In this table you will find 12 point defects in crystals that contain zinc. I computed their substitution energy and maximum gap near the Fermi level with LDA, running CP2K 2026.2.

```
crystal     crystal structure                                                                defect  substitution energy (eV)  max. gap near the Fermi level (eV)
CdZnS2                  P-4m2                                            Ag-doped, cell of 32 atoms                      1.72                                 1.1
ZnGa2O4                spinel                                            Co-doped, cell of 28 atoms                      2.08                                 1.3
Zn6TeSe3S2                 Pm                                             P-doped, cell of 24 atoms                      1.54                                 1.0
ZnPbS2                   R-3m  Bi-doped, −4.5% biaxial strain in the (0001) plane, cell of 32 atoms                      1.14                                 0.6
ZnSnP2                  I-42d                                             N-doped, cell of 32 atoms                      0.69                                 0.5
ZnTe                 wurtzite                                            Sn-doped, cell of 36 atoms                      1.76                                 0.6
MgZn3O4                  P3m1                                            La-doped, cell of 32 atoms                      0.39                                 0.9
ZnSiP2                  I-42d                                            Sb-doped, cell of 32 atoms                      2.30                                 0.8
ZnIn2Se4                  I-4                                            Cd-doped, cell of 35 atoms                      1.04                                 0.8
ZnS                    P6_3mc                                            Te-doped, cell of 32 atoms                      1.62                                 1.6
InGaZnO4                  R3m                                            Si-doped, cell of 28 atoms                     -1.17                                 1.3
ZnCu2GeS4               I-42m                                            In-doped, cell of 40 atoms                      1.43                                 0.2
```

- In this set, the maximum gap near the Fermi level and the substitution energy appear to vary independently of each other.
- Of the crystals in the table, Sb-doped ZnSiP2 has the highest substitution energy (2.30 eV) and Si-doped InGaZnO4 the lowest (-1.17 eV).
- If I average the substitution energy over the 3 crystals that contain oxygen, I get 0.43 eV. For the rest the mean is 1.47 eV.